Calculated values (PBEsol, FLEUR MaX-R8.1) of the Fermi velocity and density of states near the Fermi level are listed for 9 crystals that contain tellurium. The mean atomic mass is not a calculated result. It follows from the formula.

<table>
<tr><th>crystal</th><th>structure</th><th>mean Fermi velocity (×10⁵ m/s)</th><th>DOS within 0.2 eV of the Fermi level (states/eV per atom)</th><th>mean atomic mass (u)</th></tr>
<tr><td>V2SbTe</td><td>P-6m2</td><td>2.47</td><td>0.77</td><td>88</td></tr>
<tr><td>Fe2SbTe</td><td>P-6m2</td><td>3.41</td><td>0.77</td><td>90</td></tr>
<tr><td>MnTe</td><td>rock salt</td><td>5.26</td><td>0.74</td><td>91</td></tr>
<tr><td>ZnCoTe2</td><td>P-3m1</td><td>4.45</td><td>0.69</td><td>95</td></tr>
<tr><td>ZnCdTeSe</td><td>R3m</td><td>5.33</td><td>0.33</td><td>96</td></tr>
<tr><td>ZnHgTeS</td><td>P4/mmm</td><td>8.30</td><td>0.32</td><td>106</td></tr>
<tr><td>CrAuTe2</td><td>P-3m1</td><td>5.23</td><td>0.37</td><td>126</td></tr>
<tr><td>Hg2TeSe</td><td>R-3m</td><td>6.75</td><td>0.57</td><td>152</td></tr>
<tr><td>HgPbTeSe</td><td>P4/mmm</td><td>6.51</td><td>0.28</td><td>154</td></tr>
</table>

The highest Fermi velocity belongs to ZnHgTeS, at 8.30 ×10⁵ m/s. The lowest belongs to V2SbTe, at 2.47 ×10⁵ m/s. In most cases, the crystal with the higher density of states near the Fermi level has the lower Fermi velocity. An exception: the density of states near the Fermi level of Hg2TeSe is higher than that of ZnCdTeSe (0.57 states/eV per atom against 0.33 states/eV per atom), but its Fermi velocity is higher (6.75 ×10⁵ m/s against 5.33 ×10⁵ m/s). For the 3 crystals that contain mercury, the Fermi velocity averages 7.19 ×10⁵ m/s. For the remaining crystals it averages 4.36 ×10⁵ m/s.